Calculated maximum atomic spin moment and volume per atom of crystals that contain ruthenium

This table holds calculated maximum atomic spin moment and volume per atom for 11 crystals that contain ruthenium. The method was r2SCAN, run in VASP. Mean atomic mass depends only on the formula. It is not a result of the calculations.

```json
[
  {"crystal": "Ca2ScRuO6", "structure": "C2/m", "max. spin moment of an atom (μB)": 2.06, "mean atomic mass (u)": 32.22, "volume per atom (Å³)": 12.016},
  {"crystal": "Sr2ScRuO6", "structure": "C2/m", "max. spin moment of an atom (μB)": 2.04, "mean atomic mass (u)": 41.73, "volume per atom (Å³)": 12.748},
  {"crystal": "CoRuMo2", "structure": "P3m1", "max. spin moment of an atom (μB)": 1.56, "mean atomic mass (u)": 87.98, "volume per atom (Å³)": 14.131},
  {"crystal": "CaRuO3", "structure": "I4/mcm", "max. spin moment of an atom (μB)": 1.44, "mean atomic mass (u)": 37.83, "volume per atom (Å³)": 11.495},
  {"crystal": "LiLaRu2O6", "structure": "Imm2", "max. spin moment of an atom (μB)": 1.43, "mean atomic mass (u)": 44.40, "volume per atom (Å³)": 11.400},
  {"crystal": "Ba4TiRuO8", "structure": "Cmmm", "max. spin moment of an atom (μB)": 1.42, "mean atomic mass (u)": 59.02, "volume per atom (Å³)": 15.418},
  {"crystal": "HfTiTaRuO8", "structure": "P-1", "max. spin moment of an atom (μB)": 0.83, "mean atomic mass (u)": 53.03, "volume per atom (Å³)": 11.417},
  {"crystal": "LaTiRuSnO6", "structure": "F-43m", "max. spin moment of an atom (μB)": 0.80, "mean atomic mass (u)": 50.26, "volume per atom (Å³)": 12.173},
  {"crystal": "LaRu2BiO6", "structure": "R32", "max. spin moment of an atom (μB)": 0.77, "mean atomic mass (u)": 64.60, "volume per atom (Å³)": 12.302},
  {"crystal": "RuGe2", "structure": "I4/mmm", "max. spin moment of an atom (μB)": 0.74, "mean atomic mass (u)": 82.11, "volume per atom (Å³)": 15.087},
  {"crystal": "Ru3Pb2Se2", "structure": "R-3m", "max. spin moment of an atom (μB)": 0.64, "mean atomic mass (u)": 125.08, "volume per atom (Å³)": 19.753}
]
```

Where the maximum atomic spin moment is larger, the mean atomic mass is mostly lower. CoRuMo2 and LaTiRuSnO6 break the tendency. With 1.56 μB, the maximum atomic spin moment of CoRuMo2 is larger than the 0.80 μB of LaTiRuSnO6. Its mean atomic mass, 87.98 u, is higher than the 50.26 u of LaTiRuSnO6. Ca2ScRuO6 has the largest maximum atomic spin moment in the table, at 2.06 μB. Ru3Pb2Se2 has the smallest, at 0.64 μB.